For 6 point defects in crystals that contain silicon, the maximum atomic spin moment, maximum gap near the Fermi level and defect formation energy were calculated with PBE using SIESTA and are given below.

| crystal | crystal structure | defect | max. spin moment of an atom (μB) | max. gap near the Fermi level (eV) | defect formation energy (eV) |
|---|---|---|---|---|---|
| RbAlSiO4 | P6_3 | Rb vacancy, cell of 41 atoms | 0.07 | 4.675 | 5.178 |
| ZrHfSi2O8 | I-4m2 | Si vacancy (site 1 of 2), cell of 35 atoms | 0.85 | 3.607 | 14.131 |
| Si3N4 | I-43d | Si vacancy, cell of 27 atoms | 0.64 | 3.140 | 7.271 |
| Ge2SiN4 | I-42d | Ge vacancy, cell of 27 atoms | 0.67 | 1.555 | 7.200 |
| Si3Ge3N8 | C2 | N vacancy (site 4 of 4), cell of 27 atoms | 0.29 | 0.769 | 3.018 |
| MgSiP2 | I-42d | Si-on-P antisite, cell of 32 atoms | 0.52 | 0.617 | 2.172 |

The highest defect formation energy belongs to the Si vacancy in ZrHfSi2O8 (14.131 eV). The lowest belongs to the Si-on-P antisite in MgSiP2 (2.172 eV). In general, the defect formation energy is higher where the maximum atomic spin moment is larger. The tendency fails for the Si-on-P antisite in MgSiP2 and the Rb vacancy in RbAlSiO4. Although the Si-on-P antisite in MgSiP2 has the larger maximum atomic spin moment, 0.52 μB against 0.07 μB, its defect formation energy of 2.172 eV is lower than the 5.178 eV of the Rb vacancy in RbAlSiO4. The defects are neutral, and their energies refer to atoms exchanged with the pure elements.